### Calculated density and longitudinal speed of sound for crystals that contain zinc

For 9 crystals that contain zinc we calculated the density and longitudinal speed of sound with SevenNet-l3i5 in SevenNet 0.13.0, and the table collects the results. The mean atomic mass is not a calculated result. It follows directly from the formula.

```json
[
  {"crystal": "MgZn3Se4", "structure": "Pm-3m", "mean atomic mass (u)": 67.04, "density (g/cm³)": 5.62, "longitudinal speed of sound (km/s)": 4.441},
  {"crystal": "Lu4Zn2CuIr", "structure": "R-3m", "mean atomic mass (u)": 135.80, "density (g/cm³)": 11.19, "longitudinal speed of sound (km/s)": 3.236},
  {"crystal": "ZnAg2SiS4", "structure": "Pmn2_1", "mean atomic mass (u)": 54.68, "density (g/cm³)": 4.24, "longitudinal speed of sound (km/s)": 4.394},
  {"crystal": "Ta2ZnO6", "structure": "P4_2/mnm", "mean atomic mass (u)": 58.14, "density (g/cm³)": 8.13, "longitudinal speed of sound (km/s)": 5.921},
  {"crystal": "ZnCd2F6", "structure": "P-3m1", "mean atomic mass (u)": 44.91, "density (g/cm³)": 5.80, "longitudinal speed of sound (km/s)": 4.543},
  {"crystal": "Ca2ZnCdS4", "structure": "P4/mmm", "mean atomic mass (u)": 48.27, "density (g/cm³)": 3.75, "longitudinal speed of sound (km/s)": 5.304},
  {"crystal": "ZnAl4SnO8", "structure": "C2/m", "mean atomic mass (u)": 30.00, "density (g/cm³)": 4.58, "longitudinal speed of sound (km/s)": 7.452},
  {"crystal": "Zn3CuO4", "structure": "Pm-3m", "mean atomic mass (u)": 40.46, "density (g/cm³)": 6.71, "longitudinal speed of sound (km/s)": 6.006},
  {"crystal": "V2ZnP4O14", "structure": "P-1", "mean atomic mass (u)": 24.53, "density (g/cm³)": 3.32, "longitudinal speed of sound (km/s)": 5.411}
]
```

If you sort by longitudinal speed of sound, the mean atomic mass tends to drop as you go along. It is a tendency, not a strict rule. Not every pair fits. For Ta2ZnO6 the longitudinal speed of sound is 5.921 km/s and for ZnCd2F6 it is 4.543 km/s, so Ta2ZnO6 is ahead there. Its mean atomic mass, however, is higher: 58.14 u for Ta2ZnO6, 44.91 u for ZnCd2F6.

Zn3CuO4 and V2ZnP4O14 break the pattern too. Zn3CuO4 has the higher longitudinal speed of sound of the two (6.006 km/s against 5.411 km/s), but its mean atomic mass of 40.46 u is higher than the 24.53 u of V2ZnP4O14. For the 4 crystals that contain oxygen, the longitudinal speed of sound averages 6.197 km/s, compared with 4.384 km/s for the remaining ones. The longitudinal speed of sound spans from 3.236 km/s for Lu4Zn2CuIr up to 7.452 km/s for ZnAl4SnO8.

Keep in mind that a calculation of this kind cannot show whether each of these crystals can actually be made. Some of them exist only on paper.